The values in this table come from mBJ calculations in VASP 6.6.1 and cover the band gaps of 12 crystals with the wurtzite structure. The crystal structures come from a prior relaxation with PBE. The mean atomic mass in the table follows from the formula and is not a calculated result.

| crystal | band gap (eV) | mean atomic mass (u) |
|---|---|---|
| CdTe | 1.71 | 120.00 |
| PbS | 2.15 | 119.63 |
| AlSb | 1.48 | 74.37 |
| CdS | 2.65 | 72.23 |
| ZnSe | 2.70 | 72.18 |
| AlAs | 2.37 | 50.95 |
| GaP | 2.21 | 50.35 |
| CuCl | 1.71 | 49.50 |
| ZnS | 3.70 | 48.72 |
| ZnO | 2.58 | 40.69 |
| MgS | 4.99 | 28.18 |
| MgO | 5.59 | 20.15 |

Ranking the crystals by mean atomic mass and by band gap gives broadly opposite orders, with a higher mean atomic mass usually meaning a smaller band gap. CdS departs from this tendency: its mean atomic mass is higher than that of CuCl (72.23 u against 49.50 u), yet its band gap is larger (2.65 eV against 1.71 eV). A further exception is ZnSe. Compared with GaP, it shows a higher mean atomic mass (72.18 u versus 50.35 u) but a band gap that is larger (2.70 eV versus 2.21 eV). The largest band gap belongs to MgO (5.59 eV), the smallest to AlSb (1.48 eV).